Below are lattice parameter a, maximum zone-centre phonon frequency without LO shift, minimum optical phonon frequency and minimum direct gap for 9 crystals of space group P-4m2. Every value comes from r2SCAN+D3(BJ)-ATM calculations done in the unnamed code.

| crystal | a (Å) | max. phonon at Γ, no LO shift (cm⁻¹) | min. optical phonon at Γ (cm⁻¹) | minimum direct gap (eV) |
|---|---|---|---|---|
| ZnCdO2 | 3.35 | 515.2 | 95.64 | 0.371 |
| Al2Ga3InN6 | 3.20 | 798.3 | 94.45 | 1.923 |
| CdZnS2 | 3.94 | 313.1 | 69.02 | 1.962 |
| Al3CuP2Se2 | 3.88 | 458.9 | 64.04 | 1.204 |
| ZnCdSe2 | 4.13 | 201.7 | 53.10 | 1.339 |
| ZnCdTe2 | 4.44 | 171.4 | 43.67 | 1.400 |
| ScNbO4 | 3.49 | 669.8 | -149.82 | 2.600 |
| LuNbO4 | 3.54 | 661.5 | -184.91 | 2.357 |
| YNbO4 | 3.56 | 664.1 | -203.89 | 2.521 |

Of all entries, ZnCdTe2 comes out with the largest lattice parameter a (4.44 Å) and Al2Ga3InN6 with the smallest lattice parameter a (3.20 Å). Sorting by lattice parameter a roughly reverses the order by maximum zone-centre phonon frequency without LO shift, with a larger lattice parameter a usually meaning a lower maximum zone-centre phonon frequency without LO shift. Compared with ZnCdO2, YNbO4 has a larger lattice parameter a, 3.56 Å against 3.35 Å, and nevertheless a higher maximum zone-centre phonon frequency without LO shift, 664.1 cm⁻¹ against 515.2 cm⁻¹. Imaginary frequencies are written as negative numbers in the phonon table. Any one of them shows that the structure is unstable in this form.